For 11 crystals of two elements, we calculated the mean nearest-neighbour distance and minimum direct gap with PBEsol, using SIESTA. The results are collected in the table that follows. Unlike the other columns, the mean atomic mass requires no calculation of the crystal. The formula alone fixes it.

\begin{tabular}{lrrr}
\hline
crystal & mean nearest-neighbour distance (Å) & mean atomic mass (u) & minimum direct gap (eV) \\
\hline
Sc2Se3 (Immm) & 2.67 & 65.4 & 1.20 \\
SiGe5 (P3m1) & 2.44 & 65.2 & 0.19 \\
SiGe3 (P-4m2) & 2.43 & 61.5 & 0.53 \\
Si3Ge5 (P-43m) & 2.42 & 55.9 & 0.53 \\
Si2Ge (P3m1) & 2.39 & 42.9 & 1.12 \\
GaP (Pa-3) & 2.34 & 50.3 & 0.25 \\
SnF2 (P4\_12\_12) & 2.20 & 52.2 & 3.45 \\
ZrO2 (Pnma) & 1.99 & 41.1 & 4.18 \\
TiO2 (P4\_2/nmc) & 1.89 & 26.6 & 2.42 \\
Ta2O5 (Pbam) & 1.86 & 63.1 & 2.91 \\
TiO2 (P6\_422) & 1.80 & 26.6 & 3.56 \\
\hline
\end{tabular}

Crystals with a larger minimum direct gap tend to have a smaller mean nearest-neighbour distance. The tendency does not hold everywhere. Compared with GaP, Sc2Se3 has a larger minimum direct gap (1.20 eV against 0.25 eV) but a larger mean nearest-neighbour distance (2.67 Å against 2.34 Å). The tendency does not hold for SnF2 and TiO2 (P4_2/nmc) either. Here SnF2 is the crystal with the larger minimum direct gap, 3.45 eV as opposed to 2.42 eV, while its mean nearest-neighbour distance (2.20 Å) is larger than that of TiO2 (P4_2/nmc) (1.89 Å).